Computed values of minimum direct gap and formation energy in crystals that contain lanthanum

Each row of the table is one of 10 crystals that contain lanthanum. The columns hold minimum direct gap and formation energy. These were obtained from calculations with PBE+D3(BJ) in SIESTA.

\begin{tabular}{lrr}
\hline
crystal & minimum direct gap (eV) & formation energy (eV/atom) \\
\hline
La4MgHgSe8 (I-4) & 0.8 & -1.6910 \\
LaAgF4 (P-6m2) & 2.7 & -3.2099 \\
KLaF4 (P-6m2) & 4.4 & -3.8408 \\
RbLaCl4 (R-3m) & 4.1 & -2.5519 \\
Ba2LaSbO6 (C2/m) & 3.3 & -2.6937 \\
LaLuO3 (P3m1) & 4.4 & -3.5551 \\
CaLa4HgSe8 (I-4) & 0.7 & -1.8516 \\
LaBiI2O2 (P4mm) & 1.8 & -2.0923 \\
LiLaF4 (P-6m2) & 5.1 & -3.7766 \\
SrLa4HgSe8 (I-4) & 0.7 & -1.8661 \\
\hline
\end{tabular}

Of all crystals in the table, La4MgHgSe8 has the highest formation energy, with -1.6910 eV/atom. KLaF4 has the lowest, with -3.8408 eV/atom. The data show an inverse tendency. A larger minimum direct gap generally comes with a lower formation energy. The tendency does not hold for every pair. For RbLaCl4, the minimum direct gap is larger than for LaAgF4 (4.1 eV and 2.7 eV), but the formation energy is higher (-2.5519 eV/atom and -3.2099 eV/atom). Consider the 3 crystals that contain selenium. Their formation energy averages -1.8029 eV/atom. The remaining crystals average -3.1029 eV/atom.